**Density and mean nearest-neighbour distance for crystals of space group I-42d**

UPET 0.3.1 calculations with PET-MAD-S 1.6+D3(BJ) gave the density and mean nearest-neighbour distance of the 17 crystals of space group I-42d tabulated below.

| crystal | density (g/cm³) | mean nearest-neighbour distance (Å) |
|---|---|---|
| MgCdTe2 | 4.823 | 2.79 |
| GaAgTe2 | 5.950 | 2.67 |
| CdSnAs2 | 5.668 | 2.62 |
| GaCuTe2 | 5.994 | 2.58 |
| In2AsP | 5.229 | 2.57 |
| GaAgSe2 | 5.707 | 2.47 |
| InCuSe2 | 5.779 | 2.46 |
| AlAgSe2 | 5.034 | 2.45 |
| CdSiAs2 | 5.115 | 2.42 |
| GaCuSe2 | 5.626 | 2.40 |
| CuBiS2 | 5.914 | 2.40 |
| AlCuSe2 | 4.854 | 2.40 |
| ZnSiAs2 | 4.778 | 2.38 |
| CuInS2 | 4.826 | 2.34 |
| LiGaS2 | 2.984 | 2.31 |
| ZnSiP2 | 3.463 | 2.27 |
| ScAlN2 | 3.402 | 1.95 |

The largest mean nearest-neighbour distance belongs to MgCdTe2 (2.79 Å), the smallest mean nearest-neighbour distance to ScAlN2 (1.95 Å). A higher density tends to go with a larger mean nearest-neighbour distance. Against this, CuBiS2 has a higher density than MgCdTe2 (5.914 g/cm³ against 4.823 g/cm³) but a smaller mean nearest-neighbour distance (2.40 Å against 2.79 Å).